### Minimum optical phonon frequency, elastic constant C33, elastic constant C12 and lattice parameter c for crystals of the CdI2 type

Calculated values (PET-OMat-S, UPET 0.3.1) of the minimum optical phonon frequency, elastic constant C33, elastic constant C12 and lattice parameter c are tabulated for 11 crystals of the CdI2 type.

\begin{tabular}{lrrrr}
\hline
crystal & min. optical phonon at Γ (cm⁻¹) & C33 (GPa) & C12 (GPa) & c (Å) \\
\hline
NiRu2 & 108.71 & 469.20 & 176.3 & 6.371 \\
TaRe2 & 129.96 & 431.93 & 220.3 & 2.799 \\
Ni2Rh & 113.70 & 392.00 & 146.6 & 6.205 \\
CoNi2 & 120.82 & 379.37 & 130.3 & 6.090 \\
VFe2 & 69.81 & 359.15 & 143.1 & 6.328 \\
VCo2 & 67.38 & 338.07 & 146.9 & 6.173 \\
Nb2Ge & 122.16 & 265.79 & 118.8 & 5.787 \\
Ag2F & 76.74 & 184.02 & 54.8 & 5.792 \\
LiCu2 & 80.82 & 152.02 & 72.4 & 6.368 \\
LiAu2 & 31.55 & 116.54 & 103.6 & 6.881 \\
LiAg2 & 52.58 & 90.05 & 49.1 & 6.857 \\
\hline
\end{tabular}

The highest minimum optical phonon frequency in the table is found for TaRe2 (129.96 cm⁻¹), the lowest for LiAu2 (31.55 cm⁻¹). As a rule, the lattice parameter c falls as the minimum optical phonon frequency rises in this table. Against the tendency, the lattice parameter c of NiRu2 is larger than that of VCo2 (6.371 Å against 6.173 Å), although NiRu2 has the higher minimum optical phonon frequency (108.71 cm⁻¹ against 67.38 cm⁻¹). An exception is also observed between Ni2Rh and Ag2F. With minimum optical phonon frequency values of 113.70 cm⁻¹ and 76.74 cm⁻¹, the higher minimum optical phonon frequency belongs to Ni2Rh. However, the lattice parameter c of Ni2Rh (6.205 Å) is larger than that of Ag2F (5.792 Å). Mean minimum optical phonon frequency: 54.98 cm⁻¹ for the 3 crystals that contain lithium, 101.16 cm⁻¹ for all others.